### Calculated ionisation energy, maximum atomic spin moment and mean nearest-neighbour distance of films that contain chromium

Calculated with r2SCAN in VASP, the ionisation energy, maximum atomic spin moment and mean nearest-neighbour distance of 7 films that contain chromium are set out below.

```
crystal	crystal structure	film	ionisation energy (eV)	max. spin moment of an atom (μB)	mean nearest-neighbour distance (Å)
CsCrCl3(100)	C2/m	6.2 Å	3.5	3.75	2.62
CrCuS2(11-20)	R3m	6.9 Å	5.2	3.17	2.25
YCrO3(001)	Pnma	5.2 Å	4.7	2.81	1.98
NaCrSe2(11-20)	R-3m	7.3 Å	4.6	3.24	2.57
KCrS2(11-20)	R-3m	5.4 Å	3.6	3.19	2.50
NbCrO4(100)	I-4m2	7.7 Å	5.6	2.86	1.90
NaCrS2(11-20)	R-3m	5.3 Å	4.1	3.14	2.41
```

Of the crystals listed, CsCrCl3(100) has the largest maximum atomic spin moment (3.75 μB) and YCrO3(001) the smallest maximum atomic spin moment (2.81 μB). On the whole, a larger mean nearest-neighbour distance goes with a larger maximum atomic spin moment. One departure from the tendency involves YCrO3(001) and NbCrO4(100). Although YCrO3(001) has the larger mean nearest-neighbour distance of the two, at 1.98 Å against 1.90 Å, its maximum atomic spin moment of 2.81 μB is smaller than the 2.86 μB of NbCrO4(100).